## Crystals of space group Imm2 that contain nitrogen and their calculated formation energy, lattice parameter c and band gap

For 13 crystals of space group Imm2 that contain nitrogen, the formation energy, lattice parameter c and band gap were computed at the r2SCAN+D3(BJ) level with VASP 6.6.1. The results are collected in the table.

```
crystal	formation energy (eV/atom)	c (Å)	band gap (eV)
AgSe2N	0.5435	5.3286	0.0
AgS2N	0.4360	5.2138	0.0
InB3As2N2	0.2489	5.5206	0.6
GaB3As2N2	0.0931	4.9853	0.5
AlB3As2N2	-0.1092	4.9012	0.3
AgNO2	-0.1678	5.1235	1.3
InB3N4	-0.2048	5.1021	0.3
ScB3N4	-0.5767	5.0921	0.0
InB7N8	-0.6003	4.7177	0.0
GaB3N4	-0.7407	4.7413	1.9
ScB7N8	-0.8203	4.6652	0.0
GaB7N8	-1.0014	4.5463	1.6
AlB7N8	-1.1494	4.5156	2.7
```

The lattice parameter c is mostly larger where the formation energy is higher. An exception is formed by GaB3As2N2 and AgNO2: the formation energy of GaB3As2N2 (0.0931 eV/atom) is higher than that of AgNO2 (-0.1678 eV/atom), yet its lattice parameter c (4.9853 Å) is smaller than that of AgNO2 (5.1235 Å). In the series AlB7N8 -1.1494 eV/atom, GaB7N8 -1.0014 eV/atom, InB7N8 -0.6003 eV/atom, a single element is replaced by the next one down its group, and the formation energy rises at each step. For the 10 crystals that contain boron, the formation energy averages -0.4861 eV/atom, whereas the remaining crystals average 0.2706 eV/atom.